The following table contains the net spin moment per atom and density of states near the Fermi level of 17 films with (001) faces. None of the values are measured. They were obtained from calculations with r2SCAN in VASP. The crystal structures were relaxed beforehand with a different method, PBEsol.

```
crystal	crystal structure	film	net moment per atom (μB)	DOS within 0.2 eV of the Fermi level (states/eV per atom)
CoCu2(001)	I4/mmm	5.5 Å	0.59	0.69
MnAs(001)	Pnma	11.9 Å	1.35	0.52
Ni5Pd(001)	P2/m	6.1 Å	0.75	1.05
Ti2CrN3(001)	Immm	13.2 Å	0.39	0.33
CoRh(001)	C2/m	4.3 Å	1.66	1.02
Fe2CoPt(001)	Cmcm	6.1 Å	2.18	0.44
CoIr2(001)	C2/c	10.8 Å	0.69	1.13
FeB(001)	Cmcm	8.9 Å	0.90	0.56
MnSi(001)	P2_13	6.7 Å	1.11	0.54
FeCo(001)	P2/c	8.0 Å	2.37	0.63
FeNi2(001)	P2/m	18.1 Å	1.43	0.80
FeNi2Ru(001)	–	9 Å, Ru at the surface	1.37	0.76
Fe2MoB4(001)	Immm	6.3 Å	0.59	0.33
CoRu3(001)	C2/m	9.1 Å	0.61	1.07
FeB4(001)	Pnnm	9.0 Å	0.07	0.17
Co2Ru(001)	C2/m	11.4 Å	1.50	1.02
NiCu(001)	C2/m	8.5 Å	0.25	0.93
```

In this set, CoIr2(001) stands at the top in density of states near the Fermi level, with 1.13 states/eV per atom, and FeB4(001) at the bottom, with 0.17 states/eV per atom. For the crystals listed, the density of states near the Fermi level and the net spin moment per atom appear to vary independently of each other. If the table is divided into the 3 crystals that contain boron and the others, the mean density of states near the Fermi level of the two groups is 0.35 states/eV per atom and 0.78 states/eV per atom respectively.